**Results for crystals that contain scandium: mean nearest-neighbour distance, band gap and density**

For 16 crystals that contain scandium, the mean nearest-neighbour distance, band gap and density were calculated with PBEsol using VASP, and the table gives the results.

```
crystal            mean nearest-neighbour distance (Å)  band gap (eV)  density (g/cm³)
Sc3Ni2Pt (P-3m1)                                  2.71          0.000              7.7
Sc3BN4 (R-3m)                                     2.11          0.000              4.3
ScAl2Ni3 (P-3m1)                                  2.49          0.000              5.9
Sc3GaN4 (Pm-3m)                                   2.21          0.000              5.0
ScCoTe (P4/nmm)                                   2.66          0.000              6.5
Sc2WN2O2 (P-6m2)                                  2.09          0.000              6.6
ScAl3O6 (Pm)                                      1.76          3.270              2.5
La5ScO9 (R3)                                      2.26          3.769              6.3
ScZrN2 (P4/mmm)                                   2.25          0.000              5.9
LaScAl2O6 (R32)                                   1.96          3.761              5.4
LaYSc2O6 (Cm)                                     2.10          3.249              5.3
Sr2ScTaO6 (Amm2)                                  2.12          1.384              6.2
ScInO2 (P6_3/mmc)                                 2.14          0.000              5.6
Sc2AgRh (P4/mmm)                                  2.84          0.000              7.1
Sc2Al2GaInN6 (Cm)                                 1.96          2.273              4.5
LaScAl2N4 (R-3m)                                  2.18          0.000              5.5
```

At 2.84 Å, the mean nearest-neighbour distance of Sc2AgRh is the largest in the set, and at 1.76 Å, that of ScAl3O6 is the smallest. Crystals with a larger mean nearest-neighbour distance mostly have a higher density as well. The tendency fails for Sc3GaN4 and Sc2WN2O2. Although Sc3GaN4 has the larger mean nearest-neighbour distance, 2.21 Å against 2.09 Å, its density of 5.0 g/cm³ is lower than the 6.6 g/cm³ of Sc2WN2O2. For Sc3BN4, the mean nearest-neighbour distance is 2.11 Å and the density 4.3 g/cm³. For Sc2WN2O2, these are 2.09 Å and 6.6 g/cm³, close in the first but not in the second.

Such calculations leave open whether all of these crystals can be made. A few exist only on paper.